# Values of Debye temperature, Poisson's ratio, volume per atom and band gap in crystals that contain silicon

The table lists the Debye temperature, Poisson's ratio, volume per atom and band gap of 11 crystals that contain silicon, calculated with PBEsol in GPAW 26.7.0.

| crystal | elastic Debye temperature (K) | Poisson's ratio | volume per atom (Å³) | band gap (eV) |
|---|---|---|---|---|
| NbWSiC (P3m1) | 445.27 | 0.33 | 12.983 | 0.0 |
| TaMo2SiC4 (P3m1) | 404.69 | 0.38 | 12.307 | 0.0 |
| Zn2Si2As3P (C2) | 390.99 | 0.25 | 20.674 | 1.0 |
| SiC3 (P-4m2) | 1452.88 | 0.15 | 7.948 | 1.1 |
| Cr2WSi6 (C222) | 687.73 | 0.20 | 12.311 | 0.2 |
| SiGe (Pmm2) | 447.67 | 0.22 | 21.444 | 0.3 |
| Si7C (P-43m) | 673.14 | 0.24 | 17.245 | 0.0 |
| SiC (rock salt) | 1174.16 | 0.18 | 8.269 | 0.0 |
| TiPdSi (half-Heusler) | 419.51 | 0.33 | 16.390 | 0.8 |
| Nb2Co2SiGe (P-4m2) | 516.65 | 0.27 | 14.715 | 0.9 |
| SiSe2 (P3_221) | 185.89 | 0.33 | 24.754 | 1.4 |

The Debye temperature ranges from 185.89 K for SiSe2 to 1452.88 K for SiC3. Where the Poisson's ratio is higher, the Debye temperature is usually lower. Take NbWSiC and Zn2Si2As3P. The Poisson's ratio of NbWSiC is higher, 0.33 against 0.25, but its Debye temperature, 445.27 K, is higher than that of Zn2Si2As3P, 390.99 K. The mean Debye temperature is 830.03 K for the 5 crystals that contain carbon and 441.41 K for all other crystals in the table.